Calculated maximum shift of a host atom and defect formation energy across point defects in crystals that contain bismuth

Below are 11 point defects in crystals that contain bismuth. For each one the table gives the maximum shift of a host atom and defect formation energy, as calculated with MACE-MPA-0+D3(BJ) in MACE.

```
crystal     crystal structure                               defect  max. shift of a host atom (Å)  defect formation energy (eV)
Bi2SO2                 I4/mmm          S vacancy, cell of 24 atoms                            0.1                           2.5
YPtBi            half-Heusler  Pt-on-Bi antisite, cell of 24 atoms                            0.1                           1.7
SrMg2Bi2                P-3m1    Mg interstitial, cell of 31 atoms                            0.2                           0.6
LiRuBi2O6              P2_1/c  Bi-on-Li antisite, cell of 40 atoms                            0.2                           2.5
Bi6Te5Se                 P3m1     N interstitial, cell of 37 atoms                            0.6                           2.1
Bi4Te3                   R-3m     N interstitial, cell of 29 atoms                            0.6                           2.1
CuBiSCl2                 Cmcm    Bi interstitial, cell of 31 atoms                            1.5                           2.1
Bi2I5Br                    Cm    Br interstitial, cell of 25 atoms                            1.6                           0.2
BiI                      C2/m    Bi interstitial, cell of 25 atoms                            1.6                           1.0
Bi5SbTe5Se               P3m1    Sb interstitial, cell of 37 atoms                            1.8                           1.8
BiSI                     Pnma         Bi vacancy, cell of 23 atoms                            1.9                           2.8
```

A mean maximum shift of a host atom of 1.7 Å applies to the 3 crystals that contain iodine, against 0.6 Å for all other entries. There is no obvious link between maximum shift of a host atom and defect formation energy among these crystals.